## Density of states near the Fermi level, formation energy and Fermi velocity of selected crystals of two elements

The density of states near the Fermi level, formation energy and Fermi velocity of 9 crystals of two elements were determined by PBE+D3(BJ) calculations in GPAW 26.7.0 and are presented below. The mean atomic mass listed in the table is derived from the composition rather than from the calculations.

| crystal | DOS within 0.2 eV of the Fermi level (states/eV per atom) | formation energy (eV/atom) | mean atomic mass (u) | mean Fermi velocity (×10⁵ m/s) |
|---|---|---|---|---|
| CdAg (CsCl type) | 0.25 | -0.08 | 110.14 | 14.6 |
| CuSn2 (I4/mmm) | 0.39 | 0.06 | 100.32 | 10.1 |
| AlSn (R-3m) | 0.48 | 0.18 | 72.85 | 14.1 |
| AlSn (C2/m) | 0.51 | 0.12 | 72.85 | 9.6 |
| PdP2 (I4/mmm) | 0.52 | 0.14 | 56.12 | 5.4 |
| PdPb2 (I4/mmm) | 0.60 | -0.15 | 173.61 | 7.9 |
| NiTe (R-3m) | 0.65 | -0.20 | 93.15 | 5.3 |
| BiTe (zinc blende) | 0.83 | 0.31 | 168.29 | 6.2 |
| CoI2 (P4/mmm) | 1.45 | 0.18 | 104.24 | 2.3 |

A higher Fermi velocity is, for the most part, accompanied by a lower density of states near the Fermi level. This tendency is not without exceptions. Although AlSn (R-3m) has the higher Fermi velocity (14.1 ×10⁵ m/s against 10.1 ×10⁵ m/s for CuSn2), its density of states near the Fermi level of 0.48 states/eV per atom is higher than that of CuSn2, 0.39 states/eV per atom. Among the crystals considered, CoI2 has the highest density of states near the Fermi level (1.45 states/eV per atom), while CdAg has the lowest (0.25 states/eV per atom).